Calculated volume per atom, c-axis Drude plasma energy and c-axis phonon-limited resistivity at 300 K of crystals of space group I4/mmm

We calculate the volume per atom, c-axis Drude plasma energy and c-axis phonon-limited resistivity at 300 K of 9 crystals of space group I4/mmm with r2SCAN, using the unnamed code, and collect the results in the table below.

```
crystal,volume per atom (Å³),c-axis Drude plasma energy (eV),c-axis phonon-limited resistivity at 300 K (μΩ cm)
Nb2Ru,16.5,5.0,37
ZrCu2Si2,14.2,2.9,29
TiNbAl2,16.3,5.0,21
TaAs2,16.6,8.2,17
Pd3Pt,15.0,6.5,15
Hf2TaC3,12.0,5.9,14
VSi2,12.6,4.4,13
NbMo2,16.4,6.7,5
Ag3Pd,16.6,7.7,2
```

Averaging the volume per atom gives 16.4 Å³ over the 3 crystals that contain niobium and 14.5 Å³ over the others. As a rule, where the c-axis Drude plasma energy is higher, the volume per atom is larger too. Compare Pd3Pt with Nb2Ru: Pd3Pt has the higher c-axis Drude plasma energy, 6.5 eV against 5.0 eV, while its volume per atom of 15.0 Å³ is smaller than the 16.5 Å³ of Nb2Ru.